**Survey of crystals of space group Imma with respect to density and mean nearest-neighbour distance**

For 11 crystals of space group Imma, the density and mean nearest-neighbour distance were calculated with r2SCAN using VASP 6.6.1. The results are collected in the following table. Mean atomic masses are included for reference. They follow from the formula and are not outputs of the calculations.

```
crystal    density (g/cm³)  mean atomic mass (u)  mean nearest-neighbour distance (Å)
TaOs                 19.13                   186                                 2.70
InRuPb               10.36                   141                                 2.80
ZrSnSe4               5.36                    88                                 2.70
LaFeCo                8.14                    85                                 2.72
BaPdS2                5.68                    77                                 2.61
YFeCo                 7.01                    68                                 2.67
ZrHfSi2S2             6.41                    65                                 2.60
BaYO3                 5.42                    55                                 2.32
ScFeCo                6.21                    53                                 2.58
TiCrAgS4              4.15                    48                                 2.43
CrCu2O4               5.65                    35                                 1.92
```

As a rule, the crystals whose mean atomic mass is higher are also those whose mean nearest-neighbour distance is larger. The tendency is not without exceptions. Not every pair follows the trend, however. TaOs has a higher mean atomic mass than LaFeCo, with 186 u compared with 85 u, but its mean nearest-neighbour distance of 2.70 Å is smaller than the 2.72 Å of LaFeCo.